### Computed density of states near the Fermi level and degree of spin polarisation near the Fermi level of selected crystals of space group P-6m2

Listed below are the density of states near the Fermi level and degree of spin polarisation near the Fermi level of 14 crystals of space group P-6m2. All values were calculated at the PBE level, with FLEUR used throughout. Prior to these calculations, the structures were relaxed with PBEsol.

```
crystal     DOS within 0.2 eV of the Fermi level (states/eV per atom)  degree of spin polarisation (%)
MnMo3P4                                                          0.49                              4.3
TaCrN2                                                           0.60                             65.2
NbCrN2                                                           0.64                             40.9
Co2Pt2SiGe                                                       0.66                             18.9
Mn3Fe3GeSn                                                       0.77                             26.2
CrWN2                                                            0.79                             25.0
CoNi4Cu5                                                         0.88                             23.5
Co3Pt2Re3                                                        0.95                             20.5
Fe2TeSe                                                          0.97                             22.6
Co3Pd                                                            0.97                             67.9
CoNi2Cu                                                          1.14                             69.7
Fe2CoPt                                                          1.14                             63.7
HgOs4Pb                                                          1.17                              1.4
CoW6Mo                                                           1.24                             16.8
```

From the values obtained, no clear connection between the density of states near the Fermi level and the degree of spin polarisation near the Fermi level is found. Among the crystals listed, the degree of spin polarisation near the Fermi level is highest for CoNi2Cu, at 69.7 %, and lowest for HgOs4Pb, at 1.4 %.